Values of elastic constant C33, volume per atom and bulk modulus are given for 9 crystals that contain aluminium. They were obtained from PET-OMat-S calculations run in UPET.

| crystal | structure | C33 (GPa) | volume per atom (Å³) | bulk modulus (GPa) |
|---|---|---|---|---|
| AlFe2SbO6 | R3 | 248 | 10.72 | 171.8 |
| Al6CoPtIr4 | P4/mmm | 251 | 13.57 | 207.7 |
| Al3NiPd | P3m1 | 258 | 15.02 | 127.3 |
| Ta2AlCu | P4/mmm | 209 | 15.88 | 163.7 |
| YAl8Au4 | I4/mmm | 124 | 17.87 | 97.0 |
| Mg2NbAlS6 | R3 | 70 | 20.49 | 50.5 |
| La2AlCo2As | P4mm | 54 | 21.28 | 52.2 |
| Al4AsP3 | P6_3mc | 164 | 21.49 | 78.5 |
| ScAlAs2 | P3m1 | 96 | 26.19 | 57.5 |

The table shows a broad positive relation between bulk modulus and elastic constant C33: a higher bulk modulus usually accompanies a higher elastic constant C33. Counter to this, AlFe2SbO6 combines a higher bulk modulus than Al3NiPd (171.8 GPa against 127.3 GPa) with a lower elastic constant C33 (248 GPa against 258 GPa). Extremes of bulk modulus: maximum 207.7 GPa (Al6CoPtIr4), minimum 50.5 GPa (Mg2NbAlS6). Mean bulk modulus: 62.7 GPa for the 3 crystals that contain arsenic, 136.3 GPa for the rest.